We calculated the Debye temperature, elastic constant C12, mean nearest-neighbour distance and shear modulus of 8 crystals of four elements with PBEsol in VASP 6.6.1. The results are collected in the table.

| crystal | structure | elastic Debye temperature (K) | C12 (GPa) | mean nearest-neighbour distance (Å) | shear modulus (GPa) |
|---|---|---|---|---|---|
| CsPbBrCl2 | P4/mmm | 148 | 8.6 | 3.066 | 10 |
| CsRbSnBr6 | F-43m | 124 | 9.0 | 2.881 | 6 |
| HfTaAlC | P-6m2 | 442 | 96.3 | 2.375 | 120 |
| HfNb2CN2 | P-3m1 | 620 | 153.8 | 2.200 | 177 |
| CaGaSiH | P3m1 | 465 | 45.7 | 2.066 | 45 |
| Cs2ZnS2O6 | R-3m | 273 | 52.8 | 1.875 | 20 |
| B4AsPN2 | P-42m | 1085 | 108.4 | 1.750 | 194 |
| GaInB2N4 | I-4 | 790 | 155.5 | 1.713 | 150 |

Among these crystals, the mean nearest-neighbour distance is largest for CsPbBrCl2, at 3.066 Å, and smallest for GaInB2N4, at 1.713 Å. The Debye temperature and the mean nearest-neighbour distance tend to run in opposite directions: a higher Debye temperature usually comes with a smaller mean nearest-neighbour distance. HfNb2CN2 does not follow this tendency: its Debye temperature is higher than that of Cs2ZnS2O6 (620 K compared with 273 K), yet its mean nearest-neighbour distance is larger (2.200 Å compared with 1.875 Å).

Some of these crystals exist only on paper, and calculations of this kind do not show which of them can be made.